## Crystals that contain copper: Fermi velocity and density of states near the Fermi level

I calculated the Fermi velocity and density of states near the Fermi level of 9 crystals that contain copper with PBEsol in PySCF 2.15.1, and the table below lists the results. All geometries come from an earlier relaxation with r2SCAN.

| crystal | mean Fermi velocity (×10⁵ m/s) | DOS within 0.2 eV of the Fermi level (states/eV per atom) |
|---|---|---|
| VCu (CsCl type) | 2.152 | 1.06 |
| Cu2ClF (P4/mmm) | 2.019 | 0.22 |
| InCuPd2 (Heusler) | 7.992 | 0.41 |
| CuPd2Ge (Heusler) | 7.284 | 0.46 |
| CuPd2Sn (Heusler) | 8.909 | 0.40 |
| In3Cu (Cu3Au type) | 12.941 | 0.44 |
| AlCuPd2 (Heusler) | 7.222 | 0.42 |
| Ga2Cu (P4/mmm) | 11.448 | 0.25 |
| Cu2AgSn (Heusler) | 12.120 | 0.22 |

In these crystals the Fermi velocity and the density of states near the Fermi level look unrelated.